The table below holds the shear modulus, maximum zone-centre phonon frequency without LO shift and volume per atom of 7 crystals of space group Cm, obtained from PET-OMAD-S calculations performed in UPET.

| crystal | shear modulus (GPa) | max. phonon at Γ, no LO shift (cm⁻¹) | volume per atom (Å³) |
|---|---|---|---|
| TiW2Si3Ge3 | 124.5 | 367.68 | 14.307 |
| YScB4N6 | 103.6 | 1067.38 | 8.089 |
| CaMgMo2N6 | 45.3 | 1493.69 | 13.829 |
| Si8Ge3C | 40.3 | 636.17 | 19.719 |
| In5As2P3 | 28.8 | 321.75 | 26.492 |
| AlGa2In3Sb6 | 21.5 | 298.84 | 31.563 |
| Na2ZnSnSe3S | 10.8 | 300.96 | 24.866 |

The shear modulus spans from 10.8 GPa for Na2ZnSnSe3S to 124.5 GPa for TiW2Si3Ge3. Crystals with a larger volume per atom tend to have a lower shear modulus. The trend does not hold for TiW2Si3Ge3 and YScB4N6. Although the volume per atom of TiW2Si3Ge3 is larger (14.307 Å³ versus 8.089 Å³), its shear modulus, 124.5 GPa, is higher than that of YScB4N6, 103.6 GPa. Some of the crystals considered here are hypothetical, and calculations of this type cannot show whether they can be prepared.